**Calculated Fermi velocity and density of states near the Fermi level of crystals of three elements**

The entries in the table are the Fermi velocity and density of states near the Fermi level of 10 crystals of three elements, computed with PBE+D2 in Quantum ESPRESSO. These calculations start from structures relaxed with PBEsol, not with the method used for the properties themselves. No calculation enters the mean atomic mass. It follows from the formula of each crystal.

| crystal | mean Fermi velocity (×10⁵ m/s) | DOS within 0.2 eV of the Fermi level (states/eV per atom) | mean atomic mass (u) |
|---|---|---|---|
| ScNbSi2 (Amm2) | 3.2 | 0.71 | 48.51 |
| NbMoN2 (P-6m2) | 4.0 | 0.45 | 54.22 |
| MnPd2As (Heusler) | 5.7 | 0.37 | 85.67 |
| CrMoC2 (P-3m1) | 2.9 | 0.45 | 42.99 |
| FeCoNi2 (R-3m) | 3.2 | 1.00 | 58.04 |
| CoNi2Ru (R-3m) | 2.9 | 1.34 | 69.35 |
| FeCoNi (P3m1) | 2.5 | 1.19 | 57.82 |
| ScNbGe2 (Amm2) | 3.5 | 0.58 | 70.78 |
| LiAg2Sn (Heusler) | 12.1 | 0.23 | 85.35 |
| ScNbGa2 (P4/mmm) | 2.9 | 0.68 | 69.33 |

The highest density of states near the Fermi level in the table belongs to CoNi2Ru (1.34 states/eV per atom), the lowest to LiAg2Sn (0.23 states/eV per atom). If the crystals are compared in pairs, the one with the higher Fermi velocity mostly has the lower density of states near the Fermi level.

An exception is found in ScNbSi2 and CrMoC2, where the crystal with the higher Fermi velocity, ScNbSi2 (3.2 ×10⁵ m/s against 2.9 ×10⁵ m/s), has the higher density of states near the Fermi level, 0.71 states/eV per atom against 0.45 states/eV per atom. The mean density of states near the Fermi level is 1.18 states/eV per atom for the 3 crystals that contain cobalt and 0.50 states/eV per atom for all other crystals in the table.